Crystals of space group P3m1 and their elastic constant C33 and mean nearest-neighbour distance

The table below lists the elastic constant C33 and mean nearest-neighbour distance of 9 crystals of space group P3m1, as calculated with r2SCAN+D3(BJ) in the unnamed plane-wave code.

```
crystal  C33 (GPa)  mean nearest-neighbour distance (Å)
YScGaN3        404                                2.240
YScInN3        365                                2.311
Al3AsP2        174                                2.375
ScInN2         161                                2.112
AlInAsP        156                                2.467
Mo4TeS7         54                                2.431
Ga4Se3S         35                                2.419
In4Se3S         34                                2.613
GeSeS           32                                2.467
```

A higher elastic constant C33 is usually accompanied by a smaller mean nearest-neighbour distance in this table. Not every crystal fits. YScInN3 has a higher elastic constant C33 than ScInN2 (365 GPa against 161 GPa), but a larger mean nearest-neighbour distance (2.311 Å against 2.112 Å). The same irregularity appears in the comparison of AlInAsP with Ga4Se3S, where AlInAsP combines the higher elastic constant C33 (156 GPa, against 35 GPa) with a mean nearest-neighbour distance that is larger (2.467 Å, against 2.419 Å). The elastic constant C33 is highest for YScGaN3, with 404 GPa, and lowest for GeSeS, with 32 GPa. Averaged over the 3 crystals that contain scandium, the elastic constant C33 is 310 GPa. For the remaining crystals the average is 81 GPa.